The following table summarises calculated mean nearest-neighbour distance and formation energy for 14 crystals that contain germanium, obtained with PBE in Quantum ESPRESSO. Of the quantities in the table, the mean atomic mass is the one that follows from the formula rather than from a calculation.

```
crystal          structure  mean atomic mass (u)  mean nearest-neighbour distance (Å)  formation energy (eV/atom)
WSiGe                 Cmcm                 94.85                               2.6508                     -0.1008
Ge4Te3Se               R3m                 94.04                               2.7415                     -0.1177
ScGeSbTe2Se2         I-4m2                 93.21                               2.8375                     -0.5133
Cu2GePbSe4             I-4                 90.35                               2.5176                     -0.2196
SiGe9                  R3m                 68.18                               2.4696                      0.0118
Si3Ge3Sn2             P3m1                 67.45                               2.4955                      0.1295
Ni2Ge             P6_3/mmc                 63.34                               2.3993                     -0.2631
TiNiGe        half-Heusler                 59.73                               2.4536                     -0.6880
GeS              rock salt                 52.34                               2.7162                     -0.2214
ZrHfTiGeO8             I-4                 43.18                               1.8785                     -2.9084
ZrGeO4              I4_1/a                 37.98                               1.8542                     -2.5278
Si5Ge2C                I-4                 37.21                               2.1180                      0.0992
TiGe3O8               Immm                 32.81                               1.9097                     -1.9276
Li4GeO4               Cmcm                 18.27                               1.8606                     -1.9788
```

On the whole, the mean atomic mass follows the mean nearest-neighbour distance, with crystals of larger mean nearest-neighbour distance mostly showing a higher mean atomic mass. A counterexample is provided by GeS, whose mean nearest-neighbour distance of 2.7162 Å is larger than the 2.4696 Å of SiGe9, while its mean atomic mass of 52.34 u is lower than that of SiGe9, which is 68.18 u.